Calculations with SevenNet-l3i5 in SevenNet 0.13.0 gave the elastic constant C33, elastic constant C13 and elastic constant C12 shown here. The set covers 13 crystals of space group R3m.

<table>
<tr><th>crystal</th><th>C33 (GPa)</th><th>C13 (GPa)</th><th>C12 (GPa)</th></tr>
<tr><td>Al2Cu2Ag</td><td>182.5</td><td>93.1</td><td>87.20</td></tr>
<tr><td>InCdSbSe</td><td>64.6</td><td>29.2</td><td>32.75</td></tr>
<tr><td>CaMg2HgSe4</td><td>96.1</td><td>40.3</td><td>53.38</td></tr>
<tr><td>Fe2Co2Ni</td><td>354.6</td><td>28.0</td><td>114.16</td></tr>
<tr><td>Ta2Co9Mo</td><td>361.6</td><td>172.1</td><td>215.28</td></tr>
<tr><td>Hf2TaNb2C5</td><td>478.1</td><td>184.6</td><td>158.66</td></tr>
<tr><td>ZrSi7C8</td><td>408.0</td><td>81.3</td><td>121.36</td></tr>
<tr><td>Li3VTe3S</td><td>22.4</td><td>9.3</td><td>10.27</td></tr>
<tr><td>NiIrRu2Si8</td><td>256.8</td><td>163.1</td><td>143.25</td></tr>
<tr><td>In5BiSb4</td><td>59.1</td><td>29.4</td><td>30.86</td></tr>
<tr><td>ZnGeN2</td><td>295.3</td><td>76.3</td><td>125.17</td></tr>
<tr><td>AlGa6As4P3</td><td>126.7</td><td>35.1</td><td>43.81</td></tr>
<tr><td>In5Sb4As</td><td>61.4</td><td>28.1</td><td>30.81</td></tr>
</table>

In most cases, where the elastic constant C13 is higher, the elastic constant C12 is higher. Not all pairs follow the trend. In5BiSb4 has a higher elastic constant C13 than Fe2Co2Ni (29.4 GPa vs. 28.0 GPa). Its elastic constant C12 is lower, though: 30.86 GPa vs. 114.16 GPa.